# Crystals of space group Cmm2 that contain copper, calculated lattice parameter b and volume per atom

Calculated values of lattice parameter b and volume per atom for 9 crystals of space group Cmm2 that contain copper follow. Method: PBEsol. Program: VASP 6.6.1.

```
crystal       b (Å)  volume per atom (Å³)
VCu3Se2S2    7.8087                 19.87
TaCu3Te2Se2  8.2400                 23.61
TaCu3As2I2   8.1568                 23.86
TaCu3Se2S2   7.9368                 20.99
Cu5Ir3       7.5150                 12.64
NaYCu5Ir5    8.9480                 15.48
Al5Ni3Cu4    8.5130                 12.92
CdCuB4H16    8.0430                  8.01
Al5Cu4Ir3    8.0952                 13.56
```

No clear link between volume per atom and lattice parameter b appears here. The volume per atom is largest for TaCu3As2I2 and smallest for CdCuB4H16, at 23.86 Å³ and 8.01 Å³.